Table: Fermi velocity, formation energy and volume per atom for crystals of space group R-3m

We ran r2SCAN calculations in VASP on 7 crystals of space group R-3m and collected their Fermi velocity, formation energy and volume per atom in the table below. The mean atomic mass is not a calculated result. It follows directly from the formula.

```
crystal,mean Fermi velocity (×10⁵ m/s),formation energy (eV/atom),mean atomic mass (u),volume per atom (Å³)
YHg,6.1,-0.47,144.75,27.854
ZrHf,4.5,0.08,134.86,22.814
TiCd,3.0,0.10,80.14,18.818
TaPd,4.9,-0.11,143.69,16.382
NbMoSi2,4.1,0.03,61.26,16.199
AlW2C,3.8,0.05,101.67,13.194
PtGeO2,4.0,-0.72,74.93,12.271
```

Crystals with a higher mean atomic mass tend to have a larger volume per atom as well, though this is a tendency and not a strict rule. Take TaPd (mean atomic mass 143.69 u, volume per atom 16.382 Å³) and ZrHf (mean atomic mass 134.86 u, volume per atom 22.814 Å³). The first has the higher mean atomic mass, but its volume per atom is smaller, which goes against the trend. The volume per atom ranges from 12.271 Å³ for PtGeO2 up to 27.854 Å³ for YHg.